PBEsol calculations in Quantum ESPRESSO gave the mean nearest-neighbour distance, ionisation energy, electron affinity and minimum direct gap listed here for 11 films that contain bismuth.

| crystal | crystal structure | film | mean nearest-neighbour distance (Å) | ionisation energy (eV) | electron affinity (eV) | minimum direct gap (eV) |
|---|---|---|---|---|---|---|
| SrBi2O6(11-20) | P-31m | 11.2 Å | 2.123 | 6.971 | 6.198 | 0.777 |
| BiVO4(001) | I4_1/a | 5.8 Å | 1.809 | 7.289 | 4.613 | 2.738 |
| GaInBi2(11-20) | P3m1 | 9.2 Å | 2.772 | 4.372 | 3.879 | 0.493 |
| SrMg2Bi2(11-20) | P-3m1 | 7.2 Å | 2.977 | 4.165 | 3.715 | 0.449 |
| Bi2TeO2(101) | I4/mmm | 3.8 Å | 2.315 | 4.617 | 3.681 | 1.411 |
| Sc2BiBrO4(101) | P4/mmm | 3.6 Å | 2.086 | 5.839 | 3.443 | 3.037 |
| Ga5In3Bi2N10(11-20) | – | 8 Å, Bi at the surface | 1.969 | 4.708 | 3.250 | 1.459 |
| Na2BiSbS4(11-20) | – | 8 Å, Sb at the surface | 2.585 | 4.830 | 3.138 | 1.868 |
| NaBiS2(11-20) | – | 8 Å, Bi at the surface | 2.628 | 4.797 | 3.029 | 1.929 |
| BaBiBrO2(100) | I4mm | 4.1 Å | 2.424 | 5.564 | 2.846 | 2.717 |
| Na2YBiS4(11-20) | – | 8 Å, Y at the surface | 2.656 | 5.059 | 2.364 | 2.796 |

At 7.289 eV, the ionisation energy of BiVO4(001) is the highest in the table. At 4.165 eV, that of SrMg2Bi2(11-20) is the lowest. Minimum direct gap and ionisation energy mostly rise together: a larger minimum direct gap usually means a higher ionisation energy. NaBiS2(11-20) and SrBi2O6(11-20) are an exception. With 1.929 eV against 0.777 eV, NaBiS2(11-20) has the larger minimum direct gap, yet its ionisation energy of 4.797 eV is lower than the 6.971 eV of SrBi2O6(11-20).